### Calculated shear modulus, elastic constant C13, mean nearest-neighbour distance and elastic constant C12 of crystals of two elements

The following table gives calculated values of the shear modulus, elastic constant C13, mean nearest-neighbour distance and elastic constant C12 for 8 crystals of two elements. All calculations were carried out with PBE+D3(BJ) in the unnamed plane-wave code.

```
crystal  structure  shear modulus (GPa)  C13 (GPa)  mean nearest-neighbour distance (Å)  C12 (GPa)
AlP           R-3m                 43.2       37.7                                 2.30      49.21
VSe2     CdI2 type                 35.0       15.2                                 2.47      12.35
TiSe2    CdI2 type                 31.4       17.8                                 2.54      26.00
Sb2Se3        R-3m                 26.2       24.6                                 2.84      24.56
ZnSe        P4/nmm                 20.0       19.5                                 2.52      16.66
GaTe        P6_3mc                 17.4       10.3                                 2.56      19.53
CdSe        P4/nmm                 13.9       25.2                                 2.73      47.18
CaCl2    CdI2 type                  9.3        8.4                                 2.74      12.67
```

Among the crystals of the table, Sb2Se3 had the largest mean nearest-neighbour distance, at 2.84 Å, and AlP the smallest, at 2.30 Å. Where the shear modulus was higher, the mean nearest-neighbour distance was mostly smaller. An exception was found in Sb2Se3 and GaTe. Although the shear modulus was higher for Sb2Se3 (26.2 GPa) than for GaTe (17.4 GPa), the mean nearest-neighbour distance of Sb2Se3 was larger: 2.84 Å against 2.56 Å.